### Calculated band gap, density and lattice parameter a of crystals with the rutile structure

The table below lists the band gap, density and lattice parameter a of 7 crystals with the rutile structure, calculated with r2SCAN+rVV10 in the unnamed plane-wave code.

```
crystal  band gap (eV)  density (g/cm³)   a (Å)
CS2               3.11             1.60  5.2451
Te2C              0.78             4.14  6.8393
TiO2              2.22             4.28  4.5841
CoF2              1.61             4.70  4.6274
ZrO2              4.12             5.33  4.8548
NiO2              0.00             5.82  4.2485
IrO2              0.00            11.78  4.4721
```

Crystals with a higher density mostly have a smaller lattice parameter a. For ZrO2 (density 5.33 g/cm³, lattice parameter a 4.8548 Å) and TiO2 (density 4.28 g/cm³, lattice parameter a 4.5841 Å), the tendency fails: the higher density belongs to ZrO2, yet its lattice parameter a is larger. Among these crystals, Te2C has the largest lattice parameter a, at 6.8393 Å, and NiO2 the smallest, at 4.2485 Å.